**Band gap and effective hole mass of crystals that contain gallium**

The table below lists 9 crystals that contain gallium with their band gap and effective hole mass. All values were calculated with PBE in GPAW 26.7.0. The crystal structures had been relaxed with PBE+D3(BJ) before these calculations.

| crystal | band gap (eV) | hole mass (mₑ) |
|---|---|---|
| GaAgH4O4 (P2/m) | 1.0 | 2.58 |
| ScGaO3 (P3m1) | 1.8 | 1.02 |
| GaS (R3m) | 1.5 | 0.40 |
| GaInS2 (P-3m1) | 1.0 | 0.32 |
| Ga3InSe2S2 (Pm) | 1.0 | 0.27 |
| GaInSeS (R3m) | 0.8 | 0.25 |
| Ga2InSe2S (Cm) | 0.8 | 0.23 |
| Ga3InSe3S (P3m1) | 0.6 | 0.20 |
| GaInSe2 (R3m) | 0.3 | 0.13 |

Looking at the effective hole mass column, the values range from 0.13 mₑ for GaInSe2 up to 2.58 mₑ for GaAgH4O4. Crystals with a larger band gap mostly have a larger effective hole mass as well.

An exception: GaS has a band gap of 1.5 eV and GaAgH4O4 one of 1.0 eV, so the band gap of GaS is larger. Even so, the effective hole mass of GaS (0.40 mₑ) is smaller than that of GaAgH4O4 (2.58 mₑ). The 6 crystals that contain indium have a mean effective hole mass of 0.23 mₑ, while the others average 1.33 mₑ.

Measured band gaps are usually larger than those calculated with PBE.